Listed here are 10 films with (110) faces with their maximum atomic spin moment, surface energy and mean nearest-neighbour distance. These are calculated values, obtained with PBEsol in VASP 6.6.1, not measurements.

```
crystal        crystal structure    film  max. spin moment of an atom (μB)  surface energy (J/m²)  mean nearest-neighbour distance (Å)
MnFeCo2(110)                P4mm   3.4 Å                              3.42                  2.972                               2.3885
Fe(110)                      bcc   9.8 Å                              2.42                  2.911                               2.4061
FeNiB(110)                  Fmmm   5.3 Å                              2.77                  2.766                               2.0370
Nb2CrFe(110)              P4/mmm   4.3 Å                              1.22                  2.582                               2.4358
AlFe(110)              CsCl type   6.0 Å                              1.78                  2.379                               2.4500
CoNi2Cu2(110)             I4/mmm   7.0 Å                              1.85                  2.377                               2.4056
FeRh(110)              CsCl type  12.6 Å                              3.20                  2.230                               2.5371
CoAg(110)                 P4/nmm   3.9 Å                              1.85                  1.696                               2.4446
InCo(110)              CsCl type  13.0 Å                              0.12                  1.344                               2.6251
CoGe(110)              CsCl type  12.2 Å                              0.69                  0.799                               2.4255
```

The largest maximum atomic spin moment in the table belongs to MnFeCo2(110) (3.42 μB). The smallest maximum atomic spin moment belongs to InCo(110) (0.12 μB). The maximum atomic spin moment and the surface energy tend to go together here. Where the maximum atomic spin moment is larger, the surface energy is mostly higher as well.

One exception is FeRh(110). Its maximum atomic spin moment is larger than that of Nb2CrFe(110) (3.20 μB against 1.22 μB), yet its surface energy is lower (2.230 J/m² against 2.582 J/m²). For the 6 crystals that contain iron, the mean maximum atomic spin moment comes to 2.47 μB. The remaining crystals give a mean of 1.13 μB.